## Calculated lattice parameter a, minimum direct gap and density for crystals of space group I-4

The table lists lattice parameter a, minimum direct gap and density for 10 crystals of space group I-4. All values were calculated with mBEEF in VASP.

| crystal | a (Å) | minimum direct gap (eV) | density (g/cm³) |
|---|---|---|---|
| SiPbO4 | 5.32 | 2.783 | 4.549 |
| SiGeO4 | 4.97 | 5.580 | 2.952 |
| Cd2SiSnP4 | 5.81 | 1.681 | 4.405 |
| NaGaSnS4 | 6.24 | 2.953 | 3.030 |
| GaAuSnS4 | 5.68 | 1.253 | 5.044 |
| LiGaSnS4 | 5.74 | 2.820 | 3.202 |
| BeAg2GeS4 | 5.67 | 2.107 | 4.444 |
| GaAgSnS4 | 5.87 | 1.911 | 3.985 |
| TiSiO4 | 5.55 | 4.856 | 1.921 |
| SnSiO4 | 5.25 | 3.986 | 3.223 |

GaAuSnS4 has the highest density in the table, at 5.044 g/cm³. TiSiO4 has the lowest density, at 1.921 g/cm³. Crystals with a higher density mostly have a smaller minimum direct gap. The trend is not strict.

Not every crystal fits. SiPbO4 has a higher density than Cd2SiSnP4 (4.549 g/cm³ against 4.405 g/cm³), but a larger minimum direct gap (2.783 eV against 1.681 eV). Group the crystals by whether they contain oxygen. There are 4 that do, with a mean density of 3.161 g/cm³. The others have a mean of 4.018 g/cm³.